## Calculated density of states near the Fermi level, change in volume per atom and distance to the site's neighbours of point defects in crystals that contain scandium

The 6 point defects in crystals that contain scandium in the table are listed with their density of states near the Fermi level, change in volume per atom and distance to the site's neighbours. These were obtained from calculations with r2SCAN+D3(BJ) in the unnamed code.

| crystal | crystal structure | defect | DOS within 0.4 eV of the Fermi level (states/eV per atom) | change in volume (%) | mean distance to neighbours (Å) |
|---|---|---|---|---|---|
| Sc5Ge3 | P6_3/mcm | Sn-doped, cell of 32 atoms | 0.573 | 1.361 | 3.0362 |
| ScAl2 | cubic Laves | 25% Hf | 0.422 | -1.421 | 3.1251 |
| Sc2C | CdI2 type | 25% Ge | 0.814 | 10.377 | 2.5608 |
| Y3ScCu4 | Im-3m | Sr-doped, cell of 32 atoms | 0.639 | 2.465 | 3.1814 |
| ScAl3 | Cu3Au type | 12.5% Ti | 0.297 | -1.297 | 2.8290 |
| YSc4N5 | I4/mmm | Hf-doped, cell of 50 atoms | 0.071 | -1.352 | 2.2140 |

The largest change in volume per atom belongs to Sc2C with 25% Ge (10.377 %), the smallest change in volume per atom to ScAl2 with 25% Hf (-1.421 %). A larger change in volume per atom generally goes with a higher density of states near the Fermi level. An exception: ScAl3 with 12.5% Ti, with a larger change in volume per atom than ScAl2 with 25% Hf (-1.297 % against -1.421 %), has a density of states near the Fermi level of 0.297 states/eV per atom, which is lower than the 0.422 states/eV per atom of ScAl2 with 25% Hf.